The following table reports calculated c-axis Drude plasma energy and maximum zone-centre phonon frequency without LO shift for 12 crystals that contain vanadium, obtained with PBEsol in the unnamed plane-wave code.

| crystal | c-axis Drude plasma energy (eV) | max. phonon at Γ, no LO shift (cm⁻¹) |
|---|---|---|
| HfVGe2 (P4/mmm) | 3.66 | 281.3 |
| VAu (P4/nmm) | 3.28 | 217.2 |
| ZrVGe2 (P4/mmm) | 3.38 | 310.1 |
| Ta2VMo3 (P4/mmm) | 7.31 | 302.0 |
| TaVSi2 (P-6m2) | 4.35 | 501.8 |
| V2GeC (R3m) | 3.46 | 691.1 |
| VMoC2 (R3m) | 4.69 | 648.5 |
| ZrVC2 (P-6m2) | 4.98 | 765.8 |
| TaVB2 (P-6m2) | 3.35 | 730.4 |
| TaVMoC2 (R3m) | 6.13 | 675.8 |
| Ta2NbVC2 (P3m1) | 2.52 | 675.8 |
| NbVMo2 (P4/mmm) | 8.17 | 283.6 |

Among the crystals considered, ZrVC2 has the highest maximum zone-centre phonon frequency without LO shift (765.8 cm⁻¹), whereas VAu has the lowest maximum zone-centre phonon frequency without LO shift (217.2 cm⁻¹). The c-axis Drude plasma energy does not follow the maximum zone-centre phonon frequency without LO shift in any clear way across the table. The maximum zone-centre phonon frequency without LO shift of HfVGe2 (281.3 cm⁻¹) is close to that of NbVMo2 (283.6 cm⁻¹), while the c-axis Drude plasma energy of HfVGe2 (3.66 eV) departs clearly from that of NbVMo2 (8.17 eV).